Calculated elastic constant C11, elastic constant C44 and elastic constant C12 of crystals that contain copper

Calculated values of the elastic constant C11, elastic constant C44 and elastic constant C12 are presented for 10 crystals that contain copper. The calculations were carried out with SevenNet at the SevenNet-l3i5 level. Calculations of this kind do not establish whether all of these crystals can be synthesised, and some exist only on paper.

| crystal | structure | C11 (GPa) | C44 (GPa) | C12 (GPa) |
|---|---|---|---|---|
| CoCu2Pt | R3m | 309.5 | 46.70 | 149.1 |
| NbCo3Cu3Ru | P-4m2 | 252.1 | 53.85 | 186.8 |
| AlCuWMo | F-43m | 179.4 | 61.25 | 180.3 |
| AlCu2Ag | P3m1 | 173.3 | 10.65 | 105.2 |
| ScCu2IN2 | I-4m2 | 172.6 | 19.57 | 131.7 |
| VFeCu2Sb2 | P4mm | 117.5 | 22.23 | 96.6 |
| Zr4CuHg | P4/mmm | 110.9 | 43.07 | 77.9 |
| CuPd5Sn6 | P-3m1 | 103.0 | 35.41 | 96.3 |
| CuAuPtSn | F-43m | 93.0 | 13.19 | 126.2 |
| Ba2CuS3 | P-6 | 33.4 | 2.51 | 33.4 |

Across the table, the elastic constant C12 spans from 33.4 GPa in Ba2CuS3 up to 186.8 GPa in NbCo3Cu3Ru. In broad terms, the elastic constant C12 tends to be higher where the elastic constant C11 is higher. Comparing VFeCu2Sb2 with CuAuPtSn illustrates a departure from the trend. With an elastic constant C11 of 117.5 GPa against 93.0 GPa, VFeCu2Sb2 might be expected to follow the pattern, yet its elastic constant C12 of 96.6 GPa is lower than the 126.2 GPa found for CuAuPtSn.